For 7 point defects in crystals that contain magnesium, the table gives the maximum gap near the Fermi level and maximum atomic spin moment as calculated with DD-r2SCANH in VASP. The geometries come from an earlier relaxation with r2SCAN.

```
crystal    crystal structure                      defect  max. gap near the Fermi level (eV)  max. spin moment of an atom (μB)
MgGeP2                 I-42d  Ag-doped, cell of 40 atoms                                1.30                               0.1
MgSe             zinc blende  Sb-doped, cell of 54 atoms                                1.64                               0.5
MgMoO4                  P2/c  In-doped, cell of 24 atoms                                2.58                               0.8
MgInAg2F7               Imma  Cd-doped, cell of 44 atoms                                3.24                               0.7
Mg3WN4                Pmn2_1   V-doped, cell of 32 atoms                                3.38                               0.3
MgTiO3                   R3c  Ta-doped, cell of 40 atoms                                4.60                               0.2
Mg2SiO4                P-3m1   B-doped, cell of 42 atoms                                5.24                               0.3
```

In the table, B-doped Mg2SiO4 has the largest maximum gap near the Fermi level, at 5.24 eV, and Ag-doped MgGeP2 has the smallest maximum gap near the Fermi level, at 1.30 eV. No clear connection between the maximum gap near the Fermi level and the maximum atomic spin moment can be seen here. Averaged over the 3 crystals that contain oxygen, the maximum gap near the Fermi level is 4.14 eV. Averaged over the others, it is 2.39 eV.